The table lists formation energy, band gap and mean nearest-neighbour distance for 9 crystals of space group P4mm, calculated with WC in GPAW. The atomic mass column is taken from the formula and was not calculated.

```
crystal,formation energy (eV/atom),band gap (eV),mean atomic mass (u),mean nearest-neighbour distance (Å)
Ti2GePbO6,-2.31,1.30,47.2,1.941
Ti2SnPbO6,-2.35,0.82,51.8,1.968
CaTaNO2,-2.38,1.41,53.4,2.031
SrTaNO2,-2.44,0.96,62.9,2.094
BaTaNO2,-2.41,0.92,72.9,2.134
TiAlCu2,-0.21,0.00,50.5,2.535
TiAlCoAg,-0.31,0.00,60.4,2.553
TiAlPt2,-0.84,0.00,116.3,2.583
Cu2Ag2TeSe,-0.01,0.00,91.6,2.670
```

The formation energy is highest for Cu2Ag2TeSe and lowest for SrTaNO2, at -0.01 eV/atom and -2.44 eV/atom. In most cases a larger band gap comes with a lower formation energy. Not every pair follows this. For Ti2GePbO6 the band gap is 1.30 eV, for BaTaNO2 it is 0.92 eV, yet the formation energy of Ti2GePbO6, at -2.31 eV/atom, is higher than the -2.41 eV/atom of BaTaNO2. A further exception: CaTaNO2 has the larger band gap (1.41 eV against 0.96 eV), yet its formation energy is higher than that of SrTaNO2 (-2.38 eV/atom against -2.44 eV/atom). These calculations do not show whether all of these crystals can be made, and some exist only on paper.